### Films with (10-10) faces and their mean nearest-neighbour distance, maximum atomic spin moment and surface energy

Below are 12 films with (10-10) faces. For each, the mean nearest-neighbour distance, maximum atomic spin moment and surface energy are given. The values come from PBE calculations in VASP.

```
crystal         crystal structure    film  mean nearest-neighbour distance (Å)  max. spin moment of an atom (μB)  surface energy (J/m²)
FeGe(10-10)                P6/mmm   5.7 Å                                 2.42                             2.195                  1.476
Co(10-10)                     hcp   8.6 Å                                 2.44                             1.796                  2.279
MnTe(10-10)             NiAs type   3.7 Å                                 2.83                             3.880                  0.436
CrTe(10-10)             NiAs type  10.7 Å                                 2.83                             3.723                  0.417
Ni(10-10)                     hcp  12.9 Å                                 2.45                             0.711                  1.948
CoPt(10-10)                  R-3m   4.7 Å                                 2.48                             2.010                  1.857
Hf2CrN3(10-10)              P-3m1  11.0 Å                                 2.08                             1.974                  2.470
CoRh(10-10)             NiAs type   6.9 Å                                 2.52                             1.921                  1.927
CrSe(10-10)             NiAs type   9.8 Å                                 2.63                             3.695                  0.470
FePd(10-10)                  R-3m   5.5 Å                                 2.53                             3.034                  1.616
FeTe(10-10)             NiAs type   7.1 Å                                 2.54                             2.209                  0.574
CoRu(10-10)                 P-3m1   4.6 Å                                 2.47                             1.752                  2.410
```

In most cases a larger maximum atomic spin moment goes with a lower surface energy. This is a tendency, not a law. Not every pair fits. For Hf2CrN3(10-10) the maximum atomic spin moment is 1.974 μB and the surface energy is 2.470 J/m². For Ni(10-10) they are 0.711 μB and 1.948 J/m². The surface energy of Hf2CrN3(10-10) is higher, although its maximum atomic spin moment is larger.